Calculated values (PBEsol, FLEUR) of the minimum direct gaps for 12 crystals that contain aluminium follow. Mean atomic mass comes from the formula alone, not from the calculations.

```
crystal     structure  mean atomic mass (u)  minimum direct gap (eV)
ScAl3N4         Pm-3m                 22.74                    1.959
YAlO3        P6_3/mmc                 32.78                    3.947
Sc2AlGa3N6       P3m1                 34.18                    1.804
Al2InN3          C2/m                 35.13                    2.621
Sc2AlInN4         R3m                 35.97                    1.536
GaAlP2          P-4m2                 39.66                    1.542
Al3SbP2         I-4m2                 44.11                    1.121
BaHfAl2O6       I-42m                 46.58                    3.458
AlIn2N3         I-4m2                 49.77                    0.484
Al2GaSb2As       Imm2                 73.69                    0.508
Al3GaSb4        P-43m                 79.71                    0.664
Al3InSb4        P-43m                 85.35                    0.922
```

- Minimum direct gap ranges from 0.484 eV for AlIn2N3 to 3.947 eV for YAlO3.
- Minimum direct gap and mean atomic mass tend to move in opposite directions in this table.
- BaHfAl2O6 goes against this: its minimum direct gap is larger than that of Sc2AlGa3N6 (3.458 eV against 1.804 eV), yet its mean atomic mass is higher (46.58 u against 34.18 u).
- Al3InSb4 and AlIn2N3 also break the trend. Al3InSb4 has the larger minimum direct gap, 0.922 eV against 0.484 eV, yet its mean atomic mass is higher than that of AlIn2N3, 85.35 u against 49.77 u.
- The 4 crystals that contain antimony have a mean minimum direct gap of 0.804 eV, the others one of 2.169 eV.